Calculated density and volume per atom, crystals of space group F-43m that contain phosphorus

The table lists density and volume per atom for 9 crystals of space group F-43m that contain phosphorus. I calculated all values with PBE in the unnamed plane-wave code.

| crystal | density (g/cm³) | volume per atom (Å³) |
|---|---|---|
| GaSb5P | 4.566 | 36.86 |
| Sb3P5 | 2.961 | 36.46 |
| YTl4P | 9.155 | 28.34 |
| GaBiP4 | 5.144 | 21.66 |
| Ga2P | 4.577 | 20.61 |
| Si4PI | 4.082 | 18.32 |
| GaP2 | 4.002 | 18.21 |
| LiIrP4 | 6.153 | 14.53 |
| GeB4P | 3.105 | 13.09 |

There is no obvious link between the density and the volume per atom in these data. To get density in g/cm³, I divide the mean atomic mass in u by the volume per atom in Å³ and multiply by 1.6605.